The table lists the maximum shift of a host atom and outward shift of the neighbours of 10 iodine vacancies, calculated with PBEsol in the unnamed code.

| crystal | crystal structure | defect | max. shift of a host atom (Å) | mean outward shift of neighbours (Å) |
|---|---|---|---|---|
| LaBi2IO4 | P4/mmm | I vacancy, cell of 31 atoms | 0.01 | 0.004 |
| K3I2Cl | C2/m | I vacancy, +2.4% biaxial strain in the (11-20) plane, cell of 23 atoms | 0.04 | -0.016 |
| Cs3RbI2Br2 | R-3m | I vacancy, cell of 31 atoms | 0.04 | -0.022 |
| La2Al2I | P6_3/mmc | I vacancy, cell of 29 atoms | 0.05 | -0.048 |
| MgI2 | – | I vacancy, sheet, cell of 35 atoms | 0.14 | -0.059 |
| BaScIO2 | Cmcm | I vacancy, cell of 29 atoms | 0.16 | -0.020 |
| MgCdI4 | – | I vacancy (next to 2 Cd and 1 Mg), sheet, cell of 35 atoms | 0.37 | 0.328 |
| Cs4ZrHfI12 | R-3m | I vacancy (next to 1 Zr), cell of 35 atoms | 0.42 | 0.383 |
| Mg2AsI | P3m1 | I vacancy, −0.75% biaxial strain in the (0001) plane, cell of 35 atoms | 0.67 | -0.630 |
| CuAgI2 | P3m1 | I vacancy (next to 1 Ag and 3 Cu), cell of 35 atoms | 2.40 | 2.329 |

Knowing the maximum shift of a host atom of a crystal in this table says little about its outward shift of the neighbours. The I vacancy in CuAgI2 has the largest maximum shift of a host atom in the table (2.40 Å), and the I vacancy in LaBi2IO4 has the smallest (0.01 Å).